**Calculated Fermi velocity and mean nearest-neighbour distance of crystals of the Cu3Au type**

For 7 crystals of the Cu3Au type we have calculated the Fermi velocity and mean nearest-neighbour distance with PBEsol, using VASP, and the results are collected in the following table.

```
crystal  mean Fermi velocity (×10⁵ m/s)  mean nearest-neighbour distance (Å)
TmAl3                               1.0                                 2.96
Ca3Pb                               2.5                                 3.53
Al3Co                               5.5                                 2.66
AgW3                                6.3                                 2.81
Cd3Ni                               8.4                                 2.90
CuHg3                              11.0                                 3.01
CdAg3                              12.8                                 2.91
```

The largest mean nearest-neighbour distance in the table belongs to Ca3Pb (3.53 Å), the smallest to Al3Co (2.66 Å). In this set of crystals, knowing the Fermi velocity tells us little about the mean nearest-neighbour distance. The two show no clear connection.